Calculated values of elastic constant C44 and density follow for 10 crystals that contain oxygen. Method: MACE-MPA-0. Program: MACE 0.3.16.

| crystal | structure | C44 (GPa) | density (g/cm³) |
|---|---|---|---|
| Mg3Zn3Cd2O8 | P3m1 | 27.86 | 4.8 |
| HfGeO4 | P-42_1m | 103.36 | 7.8 |
| Sr2NbRuO6 | P4/mmm | 55.56 | 5.9 |
| Sr3Hf2NbO9 | P4/mmm | 68.81 | 6.8 |
| Ba3CaSb2O | P4/mmm | 0.57 | 4.0 |
| In3AgO2 | R-3m | 1.29 | 6.1 |
| HfTiPb2O6 | P4/mmm | 79.88 | 9.1 |
| LiNbO3 | R3c | 32.90 | 4.4 |
| Ba2TaGaO6 | Fm-3m | 103.39 | 7.6 |
| Sc2CdO4 | spinel | 72.58 | 4.7 |

- In most cases, a higher density goes with a higher elastic constant C44.
- In3AgO2 and Sc2CdO4 go against this. In3AgO2 has the higher density (6.1 g/cm³ against 4.7 g/cm³), yet its elastic constant C44 is lower: 1.29 GPa against 72.58 GPa.
- The elastic constant C44 ranges from 0.57 GPa for Ba3CaSb2O to 103.39 GPa for Ba2TaGaO6.
- For crystals that contain hafnium (3 of them), the average elastic constant C44 is 84.02 GPa. For the others it is 42.02 GPa.